Band gap and effective electron mass across a set of crystals of space group Cm

Using GPAW with WC, I calculated the band gap and effective electron mass of 19 crystals of space group Cm, as listed below. The geometries came from an earlier relaxation with PBE. The mean atomic mass was derived from the formula rather than from the runs.

| crystal | mean atomic mass (u) | band gap (eV) | electron mass (mₑ) |
|---|---|---|---|
| Sc3InO6 | 34.57 | 3.2 | 0.530 |
| LiZrTiBiO6 | 45.10 | 2.9 | 2.269 |
| HfIn2GeO7 | 53.89 | 2.2 | 0.354 |
| In2SiGeO7 | 40.21 | 2.1 | 0.272 |
| YAl2InN4 | 39.21 | 1.7 | 0.198 |
| Al2Ga3InN6 | 38.50 | 1.7 | 0.183 |
| Al3InP4 | 39.96 | 1.6 | 0.401 |
| In2GeSnO7 | 48.45 | 1.3 | 0.204 |
| Ag10P2S8ICl3 | 67.93 | 1.1 | 0.211 |
| Ag10P2S8I3Cl | 75.55 | 1.1 | 0.194 |
| AlGa3In2N6 | 45.82 | 1.0 | 0.120 |
| Ga3InP4 | 55.99 | 0.9 | 0.102 |
| ZnCd4HgS6 | 75.66 | 0.7 | 0.085 |
| VMn2BiO7 | 43.80 | 0.6 | 1.028 |
| YGa2InN4 | 49.90 | 0.6 | 0.098 |
| Al2InSbAs2 | 73.40 | 0.5 | 0.048 |
| Ga8SbP7 | 56.02 | 0.4 | 0.084 |
| Cd6Te5S | 112.04 | 0.3 | 0.048 |
| BiSbTe2Se | 132.98 | 0.3 | 0.107 |

Crystals with a larger band gap mostly had a larger effective electron mass as well. Al2Ga3InN6 and VMn2BiO7 did not fit this. The band gap of Al2Ga3InN6 was larger (1.7 eV against 0.6 eV), but its effective electron mass was smaller, 0.183 mₑ against 1.028 mₑ. The 3 crystals that contain bismuth had a mean effective electron mass of 1.135 mₑ, against 0.196 mₑ for the rest. The band gaps here were from WC, which usually underestimates them compared with measurement. These results said nothing about whether each crystal can actually be made. Some of them exist only on paper.